# Surface energy, band gap and work function computed for a set of films that contain aluminium

This table records the surface energy, band gap and work function obtained for 8 films that contain aluminium. All values were calculated with PBEsol in VASP.

```
crystal         crystal structure    film  surface energy (J/m²)  band gap (eV)  work function (eV)
ZnAl3C3(11-20)                R3m   6.8 Å                   1.92            0.0                 4.9
Al3NiCu(11-20)              P-3m1   6.1 Å                   1.56            0.0                 4.7
Nb2Al(11-20)             P6_3/mmc   4.6 Å                   2.07            0.0                 4.6
Al4CuPt(101)               P4/mmm  13.4 Å                   1.35            0.0                 4.3
Al4Ni3Pt(100)                Cmmm  14.6 Å                   2.34            0.0                 4.3
Al3Ni(010)                 P2_1/m   7.2 Å                   1.35            0.0                 4.3
Al3Cu(010)                   C2/m   6.9 Å                   1.16            0.0                 4.2
Y2Al2SiGe(010)               Amm2   4.0 Å                   1.34            0.0                 3.7
```

- Al4Ni3Pt(100) had the highest surface energy in the table (2.34 J/m²), and Al3Cu(010) had the lowest surface energy (1.16 J/m²).
- As a tendency, the surface energy was higher for crystals with a larger work function.
- Al3NiCu(11-20) and Al4Ni3Pt(100) did not follow this tendency. Al3NiCu(11-20) had the larger work function of the two (4.7 eV against 4.3 eV), but its surface energy of 1.56 J/m² was lower than the 2.34 J/m² of Al4Ni3Pt(100).
- Of the entries, 3 contain copper. Their mean surface energy was 1.36 J/m², compared with 1.80 J/m² for the others.